## Crystals that contain ruthenium: maximum atomic spin moment, degree of spin polarisation near the Fermi level and density of states near the Fermi level

Here we look at 12 crystals that contain ruthenium. Their maximum atomic spin moment, degree of spin polarisation near the Fermi level and density of states near the Fermi level were calculated with PBEsol in VASP 6.6.1 and are given in the table. The mean atomic mass simply follows from each formula and does not come from the calculations.

| crystal | max. spin moment of an atom (μB) | mean atomic mass (u) | degree of spin polarisation (%) | DOS within 0.2 eV of the Fermi level (states/eV per atom) |
|---|---|---|---|---|
| LaScRuBiO6 (R3) | 0.74 | 58.99 | 96 | 0.419 |
| ZrRuPb2O6 (Fm-3m) | 1.36 | 70.27 | 73 | 0.304 |
| MnCoRu2Ge2 (P3m1) | 3.10 | 76.88 | 72 | 0.471 |
| CoAgPtRu (Pmmm) | 1.73 | 115.74 | 27 | 1.475 |
| Co6Ru (C2/m) | 1.50 | 64.95 | 26 | 1.475 |
| Co3IrRu (I4mm) | 1.67 | 94.02 | 24 | 1.264 |
| Ni3Ru5 (Im-3m) | 0.43 | 85.18 | 20 | 1.314 |
| Ti4NiRu5 (P4/mmm) | 0.57 | 75.55 | 12 | 0.793 |
| CoRu (Pm) | 1.39 | 80.00 | 10 | 1.352 |
| NaLaRu2O6 (Imm2) | 0.84 | 46.00 | 7 | 0.720 |
| LiRu3Si2 (P6/mmm) | 0.33 | 61.05 | 5 | 1.058 |
| FeRuO3 (R3c) | 2.76 | 40.98 | 3 | 0.583 |

We see no clear link between the maximum atomic spin moment and the degree of spin polarisation near the Fermi level among these crystals. If we split the table, the 5 crystals that contain cobalt come to a mean maximum atomic spin moment of 1.88 μB, compared with 1.00 μB for the others.